# Electron affinity, minimum direct gap and ionisation energy for films with (010) faces

Listed are 8 films with (010) faces with their electron affinity, minimum direct gap and ionisation energy, all computed at the PBEsol level in GPAW. Before these calculations, each structure was relaxed with r2SCAN.

| crystal | crystal structure | film | electron affinity (eV) | minimum direct gap (eV) | ionisation energy (eV) |
|---|---|---|---|---|---|
| NaMoO3F(010) | P2_1/m | 7.4 Å | 5.119 | 2.984 | 8.095 |
| TiO2(010) | Pbca | 4.6 Å | 4.862 | 3.279 | 8.088 |
| ZnHg2Te3(010) | Imm2 | 20.6 Å | 4.597 | 0.371 | 4.968 |
| B4PN3(010) | Cm | 6.8 Å | 4.425 | 1.718 | 5.563 |
| GaIn3P4(010) | Cm | 4.1 Å | 3.573 | 2.064 | 5.544 |
| Ga2In2SbAs3(010) | Cm | 4.2 Å | 3.540 | 1.684 | 5.055 |
| Ga3In2As5(010) | Cm | 4.1 Å | 3.506 | 1.760 | 5.124 |
| Si2N2O(010) | Cmc2_1 | 8.3 Å | 3.130 | 3.261 | 6.326 |

Minimum direct gap and ionisation energy tend to rise together: a larger minimum direct gap mostly means a higher ionisation energy. TiO2(010) is an exception: its minimum direct gap is larger than that of NaMoO3F(010) (3.279 eV against 2.984 eV), yet its ionisation energy is lower (8.088 eV against 8.095 eV). For TiO2(010) the minimum direct gap is 3.279 eV and the ionisation energy is 8.088 eV. For Si2N2O(010) they are 3.261 eV and 6.326 eV, so only the ionisation energy differs clearly. Of the crystals, 3 contain oxygen. Their mean ionisation energy is 7.503 eV, against 5.251 eV for the rest. NaMoO3F(010) has the highest ionisation energy in the table (8.095 eV), ZnHg2Te3(010) the lowest ionisation energy (4.968 eV).